The data set covers 10 indium-doped crystals. For each of them the table gives the change in volume per atom and distance to the site's neighbours, calculated with PET-OMAD-S in UPET.

\begin{tabular}{lrrrr}
\hline
crystal & crystal structure & defect & change in volume (\%) & mean distance to neighbours (Å) \\
\hline
BaPtSb & P-6m2 & In-doped, cell of 24 atoms & 0.044 & 2.67 \\
Si9Ge2C & P3m1 & In-doped, cell of 36 atoms & 0.921 & 2.49 \\
Al2SbAs & P-4m2 & In-doped, cell of 32 atoms & 1.137 & 2.70 \\
Al3Cu & P4/mmm & In-doped, cell of 32 atoms & 2.022 & 2.91 \\
Si3C & R3m & In-doped, cell of 28 atoms & 2.812 & 2.32 \\
Li2ZnSi3 & P3m1 & In-doped, cell of 24 atoms & 3.028 & 2.70 \\
PtBiSb & R3 & In-doped, cell of 24 atoms & 0.127 & 2.77 \\
HgCdTe2 & Cm & In-doped, cell of 36 atoms & 0.530 & 2.83 \\
VZn3 & Cu3Au type & In-doped, cell of 32 atoms & 1.741 & 2.73 \\
CdGeAs2 & Amm2 & In-doped, cell of 32 atoms & 0.831 & 2.64 \\
\hline
\end{tabular}

- Of all the crystals here, In-doped Al3Cu has the largest distance to the site's neighbours (2.91 Å) and In-doped Si3C the smallest distance to the site's neighbours (2.32 Å).
- Knowing the distance to the site's neighbours of a crystal in this table tells little about its change in volume per atom.
- For the 3 crystals that contain silicon, the distance to the site's neighbours averages 2.50 Å, against 2.75 Å for the remaining ones.